For 20 crystals of four elements we calculated the formation energy and volume per atom with PET-MAD-S 1.6 in UPET 0.3.1, and the table collects those values.

<table>
<tr><th>crystal</th><th>formation energy (eV/atom)</th><th>volume per atom (Å³)</th></tr>
<tr><td>Zr2Si3Ge4C (R3m)</td><td>0.2432</td><td>18.278</td></tr>
<tr><td>CdHg3Te2S2 (P4/mmm)</td><td>-0.1281</td><td>24.985</td></tr>
<tr><td>WMoSi2Ge2 (C2/m)</td><td>-0.1542</td><td>14.146</td></tr>
<tr><td>Hg3PbTe2Se2 (R3m)</td><td>-0.1969</td><td>27.597</td></tr>
<tr><td>GaInSbAs (Pm)</td><td>-0.2745</td><td>28.647</td></tr>
<tr><td>Ga3InSb2As2 (R3m)</td><td>-0.3023</td><td>27.285</td></tr>
<tr><td>In4SbAsP2 (Pmm2)</td><td>-0.3104</td><td>28.491</td></tr>
<tr><td>In4SbAs2P (R3m)</td><td>-0.3157</td><td>29.223</td></tr>
<tr><td>LiTaGaP3 (Ama2)</td><td>-0.3487</td><td>16.492</td></tr>
<tr><td>SnPbTeSe (P4/mmm)</td><td>-0.4295</td><td>31.428</td></tr>
<tr><td>Cs4Ag2BiSb (Amm2)</td><td>-0.4710</td><td>42.911</td></tr>
<tr><td>Hf2TiTaSi8 (Pm)</td><td>-0.4892</td><td>15.237</td></tr>
<tr><td>NaLuRhSb (P-42m)</td><td>-0.5260</td><td>20.478</td></tr>
<tr><td>MgHgTeSe (R3m)</td><td>-0.7560</td><td>31.115</td></tr>
<tr><td>Ta2Nb2As3P (P1)</td><td>-0.7892</td><td>17.066</td></tr>
<tr><td>K2Li2AsBr (R3m)</td><td>-0.9022</td><td>33.727</td></tr>
<tr><td>Ta3Nb3CN2 (P3)</td><td>-0.9382</td><td>13.562</td></tr>
<tr><td>Na4PNCl2 (P3m1)</td><td>-1.1145</td><td>20.698</td></tr>
<tr><td>Sc3AlIn2N6 (C2/m)</td><td>-1.2756</td><td>11.236</td></tr>
<tr><td>CsRbTiF6 (P3m1)</td><td>-3.5675</td><td>17.214</td></tr>
</table>

Among these crystals, Cs4Ag2BiSb has the largest volume per atom, 42.911 Å³, while Sc3AlIn2N6 has the smallest, 11.236 Å³. For formation energy and volume per atom, there's no clear pattern across the table. For the volume per atom, the 4 crystals that contain tantalum give a mean of 15.589 Å³, and all the others a mean of 25.466 Å³.